### Crystals of three elements: effective hole mass and minimum direct gap

For 12 crystals of three elements, effective hole mass and minimum direct gap were computed with PBEsol, using SIESTA, and are collected below. For the structures, a prior PBE relaxation was used. Mean atomic mass comes from the chemical formula, not from the calculations.

| crystal | structure | hole mass (mₑ) | mean atomic mass (u) | minimum direct gap (eV) |
|---|---|---|---|---|
| Zr2GeO6 | P-3m1 | 1.0 | 39.01 | 2.15 |
| Ga3In2P5 | I-4m2 | 0.2 | 59.37 | 0.97 |
| Al3GaO6 | R3 | 1.8 | 24.67 | 4.50 |
| Ga5As4P | I-4m2 | 0.1 | 67.93 | 0.39 |
| Hf3Si3N8 | R3 | 1.8 | 52.27 | 2.62 |
| Al3BP4 | Cm | 0.4 | 26.96 | 0.79 |
| Si7GeC8 | P3m1 | 0.6 | 22.83 | 3.22 |
| YAl4N5 | R-3m | 0.4 | 26.69 | 1.23 |
| Si6SnC7 | R3m | 0.6 | 26.52 | 2.26 |
| Y4S5O | Cm | 0.5 | 53.19 | 2.15 |
| ZnCdTe2 | Pmm2 | 0.2 | 108.25 | 0.75 |
| ZrGe3O8 | P-4m2 | 2.9 | 36.43 | 2.23 |

The largest minimum direct gap in the table belongs to Al3GaO6 (4.50 eV), the smallest minimum direct gap to Ga5As4P (0.39 eV). Set side by side, effective hole mass and minimum direct gap mostly move in the same direction, a larger effective hole mass going with a larger minimum direct gap. Not every pair follows the tendency. The effective hole mass of ZrGe3O8 is larger than that of Si7GeC8 (2.9 mₑ versus 0.6 mₑ), while its minimum direct gap of 2.23 eV is smaller than the 3.22 eV of Si7GeC8. Those that contain phosphorus, 3 in number, average a minimum direct gap of 0.72 eV. For the other crystals the mean is 2.35 eV.